**Calculated maximum atomic spin moment and mean nearest-neighbour distance of crystals of space group R-3m that contain nitrogen**

We calculated the maximum atomic spin moment and mean nearest-neighbour distance of 10 crystals of space group R-3m that contain nitrogen. The method was PBEsol, and the runs were done in VASP.

```
crystal,max. spin moment of an atom (μB),mean nearest-neighbour distance (Å)
VGeN2,0.79,2.1101
Fe2NF,1.41,1.9017
TaCrN2,1.88,2.0940
Mn2NF,1.92,1.9062
Zr3CrN4,2.01,2.1996
NbCrN2,2.01,2.0859
ZrCrN2,2.11,2.1315
TiCrN2,2.19,2.0601
Hf2Cr3CN4,2.33,2.1241
CrMoN2,2.50,2.0698
```

CrMoN2 has the largest maximum atomic spin moment here, 2.50 μB. VGeN2 has the smallest, 0.79 μB. Now compare the maximum atomic spin moment with the mean nearest-neighbour distance. In this table there is no clear relation between them. Group the crystals. The 7 that contain chromium have a mean maximum atomic spin moment of 2.15 μB. The remaining ones have a mean of 1.37 μB.